Point defects in crystals that contain tellurium: gap between filled and empty levels, outward shift of the neighbours and defect formation energy

The table below gives calculated gap between filled and empty levels, outward shift of the neighbours and defect formation energy for 10 point defects in crystals that contain tellurium, obtained with PBE as implemented in VASP.

| crystal | crystal structure | defect | gap between filled and empty levels (eV) | mean outward shift of neighbours (Å) | defect formation energy (eV) |
|---|---|---|---|---|---|
| Sb4Te5Se | Cm | Te-on-Sb antisite (site 3 of 4), cell of 30 atoms | 0.000 | 0.05 | 0.9 |
| Sb4Te3S3 | – | Sb vacancy (next to 4 S and 2 Te), sheet, cell of 19 atoms | 0.000 | 0.04 | 1.7 |
| CdHgTeSe | R3m | Hg-on-Se antisite, cell of 28 atoms | 0.000 | 0.30 | 2.5 |
| SnSb2Te4 | – | Sn vacancy, sheet, cell of 27 atoms | 0.000 | -0.12 | 1.4 |
| ZnTe | I-4m2 | Zn vacancy, −1.2% biaxial strain in the (001) plane, cell of 31 atoms | 0.000 | -0.18 | 2.3 |
| Li3SbTe4 | P-43m | Te-on-Sb antisite, cell of 32 atoms | 0.079 | 0.07 | 1.1 |
| HgCdTe2 | R3m | Hg-on-Te antisite (next to 3 Cd and 1 Hg), cell of 28 atoms | 0.174 | 0.05 | 1.8 |
| Hg3Te2S | P3m1 | Hg-on-S antisite, cell of 24 atoms | 0.181 | 0.28 | 0.8 |
| MgZnCd2Te4 | Cm | Cd-on-Zn antisite, cell of 32 atoms | 1.034 | 0.15 | -0.1 |
| Si2TeS3 | C2 | S-on-Te antisite, cell of 36 atoms | 2.266 | -0.15 | -0.9 |

- Taking only the 3 crystals that contain sulfur, the mean gap between filled and empty levels comes to 0.816 eV. The other crystals give a mean of 0.184 eV.
- On the whole, gap between filled and empty levels and defect formation energy move in opposite directions: where the gap between filled and empty levels is larger, the defect formation energy tends to be lower.
- The Hg-on-Te antisite in HgCdTe2 and the Te-on-Sb antisite in Sb4Te5Se go against this tendency. The gap between filled and empty levels of the Hg-on-Te antisite in HgCdTe2 is larger (0.174 eV compared with 0.000 eV), but its defect formation energy, at 1.8 eV, is higher than the 0.9 eV of the Te-on-Sb antisite in Sb4Te5Se.